# Values of density of states near the Fermi level, work function and net spin moment per atom for films that contain cobalt

Each of the 7 films that contain cobalt below is given with its density of states near the Fermi level, work function and net spin moment per atom. These were calculated with r2SCAN in the unnamed code. Before these calculations, all crystal structures had been relaxed with LDA.

| crystal | crystal structure | film | DOS within 0.2 eV of the Fermi level (states/eV per atom) | work function (eV) | net moment per atom (μB) |
|---|---|---|---|---|---|
| Fe3CoB2(110) | Fmm2 | 3.5 Å | 0.5 | 4.15 | 1.434 |
| FeCo2Pt(010) | C2/m | 7.7 Å | 0.9 | 4.40 | 1.753 |
| Co2Ni2Pd(110) | I4mm | 7.1 Å | 0.9 | 4.73 | 1.154 |
| FeCo2Pt3(11-20) | – | 8 Å, Fe at the surface | 0.8 | 4.75 | 1.379 |
| Co2NiPt3(11-20) | – | 8 Å, Ni at the surface | 0.9 | 4.76 | 1.041 |
| CoPt(11-20) | – | 8 Å, Co at the surface | 1.0 | 4.78 | 1.214 |
| Co2Pt3Ir(11-20) | – | 8 Å, Ir at the surface | 0.9 | 5.11 | 0.957 |

A larger net spin moment per atom goes with a smaller work function in most cases here. FeCo2Pt(010) and Fe3CoB2(110) go against this. The net spin moment per atom of FeCo2Pt(010) is larger, 1.753 μB against 1.434 μB. Yet its work function is larger, 4.40 eV against 4.15 eV.

Of these crystals, Co2Pt3Ir(11-20) has the largest work function, at 5.11 eV. Fe3CoB2(110) has the smallest work function, at 4.15 eV. Of these crystals, 3 contain iron. Their mean work function is 4.43 eV, against 4.85 eV for the others.